Calculated net spin moments per atom of crystals that contain manganese

None of the numbers below were measured. The net spin moments per atom of these 15 crystals that contain manganese were calculated with HSE06 in the unnamed code. These calculations start from structures that had already been relaxed with another method, PBEsol. The average atomic mass comes from the chemical formula rather than from the calculations.

```
crystal                    net moment per atom (μB)  mean atomic mass (u)
MnNi (CsCl type)                              2.500                 56.82
Mn3Ge (P6_3/mmc)                              2.469                 59.36
CaMnBiBr (Pmm2)                               1.250                 95.97
NbMnTlCo (F-43m)                              1.043                102.79
K2MnCoF6 (P4/mmm)                             0.800                 30.61
MnInCu4 (P6_3mc)                              0.751                 70.66
BaMnO3 (cubic perovskite)                     0.603                 48.05
Li2MnN2 (P-3m1)                               0.600                 19.37
TiMnO4 (Pmn2_1)                               0.500                 27.80
BaMnF6 (R-3m)                                 0.375                 38.28
LiMg6MnO8 (P4/mmm)                            0.250                 20.98
Nd2MnO4 (Fmmm)                                0.082                 58.20
BaMn2Pb2 (I4/mmm)                             0.000                132.32
MnGa2O4 (spinel)                              0.000                 36.91
MnZnTe2 (P-4m2)                               0.000                 93.88
```

A similar mean atomic mass does not guarantee a similar net spin moment per atom. Mn3Ge and Nd2MnO4 are close in mean atomic mass (59.36 u and 58.20 u) yet differ clearly in net spin moment per atom (2.469 μB and 0.082 μB). There is no clear trend linking mean atomic mass and net spin moment per atom among these crystals.